The following table contains calculated electron affinity, ionisation energy and band gap for 10 films with (010) faces. All calculations used LDA and were run in SIESTA. The crystal structures had previously been relaxed with PBEsol.

```
crystal         crystal structure    film  electron affinity (eV)  ionisation energy (eV)  band gap (eV)
Pb5SeS4(010)                 Immm  11.9 Å                    3.60                   4.655          1.060
NaLiS2(010)                  C2/m   9.2 Å                    3.69                   4.870          1.175
Ge2TeS(010)                    Cm   4.0 Å                    4.12                   4.941          0.820
Mg4ZnO5(010)                 Immm   4.2 Å                    2.27                   5.216          2.945
RbHfAgTe3(010)             P2_1/m   4.2 Å                    3.98                   5.321          1.340
ZnCdSe2(010)                   Cm   6.2 Å                    3.91                   5.962          2.051
Si2GeN4(010)               P2_1/m   5.9 Å                    4.75                   6.353          1.605
NbVO5(010)                     Cm   5.6 Å                    5.06                   6.764          1.706
ZrHfO4(010)                P2_1/c   9.7 Å                    3.83                   7.763          3.931
YTaO4(010)                   P2/c  10.8 Å                    3.80                   7.802          4.007
```

Across the table, the band gap is largest for YTaO4(010) (4.007 eV) and smallest for Ge2TeS(010) (0.820 eV). Crystals with a higher ionisation energy generally also have a larger band gap, although the trend is not without exceptions. Si2GeN4(010) and Mg4ZnO5(010) provide a counterexample. The ionisation energy of Si2GeN4(010) is higher (6.353 eV against 5.216 eV), but the band gap of Si2GeN4(010) is smaller (1.605 eV against 2.945 eV).